## The minimum direct gap and electron affinity of films that contain silver

The table below lists the minimum direct gap and electron affinity of 7 films that contain silver, all of which were calculated with LDA in SIESTA.

```json
[
  {"crystal": "AgCl(001)", "crystal structure": "–", "film": "8 Å, Ag at the surface", "minimum direct gap (eV)": 2.577, "electron affinity (eV)": 4.405},
  {"crystal": "AgBr(110)", "crystal structure": "–", "film": "14 Å, Ag at the surface", "minimum direct gap (eV)": 0.679, "electron affinity (eV)": 4.687},
  {"crystal": "Li3Ag2F5(001)", "crystal structure": "–", "film": "10 Å, Ag at the surface", "minimum direct gap (eV)": 0.227, "electron affinity (eV)": 4.793},
  {"crystal": "Ag2O(111)", "crystal structure": "Pn-3m", "film": "5.4 Å", "minimum direct gap (eV)": 0.785, "electron affinity (eV)": 4.851},
  {"crystal": "Na3Ag2Cl5(001)", "crystal structure": "–", "film": "14 Å, Ag at the surface", "minimum direct gap (eV)": 3.033, "electron affinity (eV)": 4.234},
  {"crystal": "Na2AgCl3(001)", "crystal structure": "–", "film": "8 Å, Na at the surface", "minimum direct gap (eV)": 3.692, "electron affinity (eV)": 2.325},
  {"crystal": "Rb2Ag5Br7(110)", "crystal structure": "–", "film": "14 Å, Rb at the surface", "minimum direct gap (eV)": 1.313, "electron affinity (eV)": 0.695}
]
```

The electron affinity ranges from 0.695 eV for Rb2Ag5Br7(110) up to 4.851 eV for Ag2O(111). In most cases, the crystals whose electron affinity is larger are those whose minimum direct gap is smaller. The comparison between Na3Ag2Cl5(001) and Rb2Ag5Br7(110) runs the other way. Although the electron affinity of Na3Ag2Cl5(001) is larger, at 4.234 eV against 0.695 eV, its minimum direct gap is larger, at 3.033 eV against 1.313 eV.